# A look at maximum zone-centre phonon frequency without LO shift and elastic constant C33 in crystals that contain lead

None of the numbers below were measured. The maximum zone-centre phonon frequency without LO shift and elastic constant C33 of these 9 crystals that contain lead were calculated with r2SCAN+rVV10 in the unnamed plane-wave code.

| crystal | structure | max. phonon at Γ, no LO shift (cm⁻¹) | C33 (GPa) |
|---|---|---|---|
| CdPbI4 | P3m1 | 139.29 | 21.7 |
| Ge3Pb | P-4m2 | 248.14 | 87.2 |
| CdPbI4 | R-3m | 139.29 | 21.6 |
| SiPbS4 | P-4m2 | 570.00 | 28.0 |
| TaNbAl2Pb4O12 | I4/mmm | 938.73 | 310.1 |
| PbAs2Te2Se2 | R-3m | 213.80 | 40.3 |
| WPbSe4 | I4_1/a | 303.02 | 33.4 |
| HfTiPb2O6 | P4mm | 789.23 | 149.6 |
| RbPb2AsBr2 | P-6m2 | 149.96 | 61.4 |

Here maximum zone-centre phonon frequency without LO shift and elastic constant C33 go hand in hand. Where the maximum zone-centre phonon frequency without LO shift is higher, the elastic constant C33 is usually higher too. Compare SiPbS4 with RbPb2AsBr2. SiPbS4 has a higher maximum zone-centre phonon frequency without LO shift, 570.00 cm⁻¹ against 149.96 cm⁻¹, and still its elastic constant C33, at 28.0 GPa, is lower than that of RbPb2AsBr2, at 61.4 GPa. TaNbAl2Pb4O12 has the highest elastic constant C33 in the table, at 310.1 GPa, and CdPbI4 (R-3m) the lowest, at 21.6 GPa.